The following table gives the band gap and effective electron mass of 8 crystals that contain aluminium, as calculated in VASP with SCAN. Before these calculations, the structures were relaxed with PBEsol.

```
crystal     structure  band gap (eV)  electron mass (mₑ)
Ba2TaAlO6       Fm-3m          4.030               0.882
AlBN2          Pmc2_1          4.557               0.683
AlBiO3            R3c          3.166               0.401
AlGaS3             Cm          1.665               0.564
SrZrAl2O6         R32          4.002               1.441
Al5Sb2As2P         Cm          1.075               0.339
Al2GaInN4       P-42m          2.338               0.220
Al2CS            P3m1          2.006               0.387
```

The largest band gap in the table belongs to AlBN2 (4.557 eV), and the smallest belongs to Al5Sb2As2P (1.075 eV). In most cases, a larger band gap goes together with a larger effective electron mass. One exception: AlBN2 has a larger band gap than SrZrAl2O6 (4.557 eV against 4.002 eV), while the effective electron mass of AlBN2 is smaller (0.683 mₑ against 1.441 mₑ). Taking the 3 crystals that contain oxygen as one group, their mean band gap is 3.733 eV. The remaining crystals have a mean of 2.328 eV. The band gap of Ba2TaAlO6 (4.030 eV) is close to that of SrZrAl2O6 (4.002 eV), but the effective electron mass is clearly different, at 0.882 mₑ against 1.441 mₑ.